## Computed density of states near the Fermi level and formation energy for crystals that contain molybdenum

Below, 10 crystals that contain molybdenum with their density of states near the Fermi level and formation energy, each value calculated at the PBEsol level in VASP 6.6.1.

```
crystal            structure  DOS within 0.2 eV of the Fermi level (states/eV per atom)  formation energy (eV/atom)
Nb7Mo                   Pm-3                                                      1.349                      0.0891
PtIrMo6                 Pm-3                                                      1.206                     −0.1061
PtRhMo6               P4/mmm                                                      0.938                     −0.0223
Ti3W2MoSi3              I4mm                                                      0.815                     −0.2925
V3W2MoSi3               I4mm                                                      0.699                     −0.2537
Al3CuIrMo3              P3m1                                                      0.541                     −0.0881
VMo2N3                 P-6m2                                                      0.490                     −0.8377
Mg2MoN2Cl              P-6m2                                                      0.441                     −0.7487
TaWMo2P4                Pmm2                                                      0.366                     −0.7482
SrMoO3      cubic perovskite                                                      0.354                     −2.5366
```

As a rule, formation energy and density of states near the Fermi level go up together here: a higher formation energy mostly comes with a higher density of states near the Fermi level. Al3CuIrMo3 goes against this: its formation energy is higher than that of Ti3W2MoSi3 (−0.0881 eV/atom against −0.2925 eV/atom), yet its density of states near the Fermi level is lower (0.541 states/eV per atom against 0.815 states/eV per atom). Of all entries, Nb7Mo has the highest density of states near the Fermi level, at 1.349 states/eV per atom. SrMoO3 has the lowest, at 0.354 states/eV per atom.

Whether every crystal listed can be made is not something these calculations tell you. Some are known only as calculated structures.